# Mean nearest-neighbour distance, formation energy and density: results for crystals of the CsCl type

Here are the calculated mean nearest-neighbour distance, formation energy and density of 8 crystals of the CsCl type. Method: PET-MAD-S 1.6, run in UPET.

```
crystal  mean nearest-neighbour distance (Å)  formation energy (eV/atom)  density (g/cm³)
GaIr                                   2.618                      -0.443            15.74
ThBi                                   3.415                      -0.719            11.95
NbMo                                   2.797                      -0.098             9.30
InAg                                   2.991                       0.056             8.98
LaBi                                   3.515                      -1.018             8.64
SrTl                                   3.513                      -0.535             7.26
InTe                                   3.331                      -0.118             7.07
SrLa                                   3.793                       0.152             4.48
```

SrLa has the largest mean nearest-neighbour distance, at 3.793 Å. GaIr has the smallest mean nearest-neighbour distance, at 2.618 Å. Crystals with a larger mean nearest-neighbour distance mostly have a lower density. Compare ThBi and InAg. ThBi has a larger mean nearest-neighbour distance (3.415 Å, against 2.991 Å for InAg), but a higher density (11.95 g/cm³, against 8.98 g/cm³).